### Calculated longitudinal speed of sound, Debye temperature and density of states near the Fermi level of crystals of three elements

We calculated the longitudinal speed of sound, Debye temperature and density of states near the Fermi level of 18 crystals of three elements. The method was PBEsol, and the program was VASP 6.6.1. The results are in the table.

| crystal | structure | longitudinal speed of sound (km/s) | elastic Debye temperature (K) | DOS within 0.2 eV of the Fermi level (states/eV per atom) |
|---|---|---|---|---|
| Ca2MgPd2 | Immm | 4.48 | 279.6 | 0.4 |
| KCu2Se2 | I4/mmm | 3.39 | 212.0 | 0.5 |
| W3SiC4 | P-43m | 5.74 | 375.9 | 0.5 |
| LiAl2Pt | Heusler | 5.41 | 412.7 | 0.2 |
| LaRh2Si2 | I4/mmm | 5.77 | 426.7 | 0.5 |
| KTaSe3 | cubic perovskite | 4.49 | 272.6 | 0.4 |
| CaRu2As2 | I4/mmm | 5.19 | 369.7 | 0.3 |
| VCo2Sn | Heusler | 5.64 | 393.2 | 1.2 |
| LuOs2Si2 | I4/mmm | 4.92 | 341.6 | 0.6 |
| HfNbC | R3m | 4.90 | 302.8 | 0.6 |
| Ti2RuMo | P4/mmm | 6.21 | 429.2 | 0.7 |
| Ti2TaAl5 | P4/mmm | 6.58 | 513.8 | 0.5 |
| SrAl2Si2 | P-3m1 | 6.21 | 425.7 | 0.2 |
| PtSnTe4 | P2/m | 3.24 | 176.9 | 0.4 |
| TiNbB | P3m1 | 6.26 | 460.1 | 0.7 |
| FeNiSe2 | P-3m1 | 5.10 | 324.4 | 1.1 |
| ZrHf3N4 | C2/m | 6.40 | 540.0 | 0.3 |
| SrPd2Ge2 | I4/mmm | 4.15 | 261.9 | 0.6 |

A higher longitudinal speed of sound generally went with a higher Debye temperature. This was a tendency, not a strict rule. W3SiC4 went against this. Its longitudinal speed of sound was higher than that of LiAl2Pt (5.74 km/s against 5.41 km/s). Yet its Debye temperature was lower: 375.9 K against 412.7 K.

The longitudinal speed of sound was highest for Ti2TaAl5 (6.58 km/s) and lowest for PtSnTe4 (3.24 km/s). The 3 crystals that contain titanium had a mean longitudinal speed of sound of 6.35 km/s. The others averaged 5.00 km/s.